Films with (100) faces: calculated density of states near the Fermi level and work function

Using VASP with optB88-vdW, we computed the density of states near the Fermi level and work function of 11 films with (100) faces, and the table reports the results. Relaxation of the crystal structures had been carried out earlier, with PBEsol.

| crystal | crystal structure | film | DOS within 0.2 eV of the Fermi level (states/eV per atom) | work function (eV) |
|---|---|---|---|---|
| Ta2NbC3(100) | C2/m | 20.0 Å | 0.278 | 3.920 |
| TiSi2(100) | Fddd | 3.6 Å | 0.679 | 4.104 |
| TaMo(100) | Cmmm | 11.2 Å | 1.173 | 4.200 |
| HfTiSi3Ge(100) | C2 | 8.6 Å | 0.474 | 4.294 |
| HfNiSi2(100) | Pmn2_1 | 7.7 Å | 0.377 | 4.340 |
| HfTiSi2(100) | Pmn2_1 | 3.7 Å | 0.751 | 4.350 |
| InHg2(100) | I4/mmm | 9.2 Å | 0.366 | 4.355 |
| CoAg2Sn(100) | P4/nmm | 4.1 Å | 1.074 | 4.517 |
| NbAl3(100) | I4/mmm | 7.6 Å | 0.626 | 4.537 |
| LaSbTe(100) | P4/nmm | 10.9 Å | 0.449 | 4.556 |
| AgIrSi2(100) | Pmn2_1 | 7.1 Å | 0.269 | 4.831 |

Of all entries, AgIrSi2(100) shows the largest work function and Ta2NbC3(100) the smallest, at 4.831 eV and 3.920 eV respectively. No systematic connection between the work function and the density of states near the Fermi level is apparent in these results. With almost equal work functions (4.350 eV for HfTiSi2(100), 4.355 eV for InHg2(100)), the two crystals still differ distinctly in density of states near the Fermi level: 0.751 states/eV per atom against 0.366 states/eV per atom.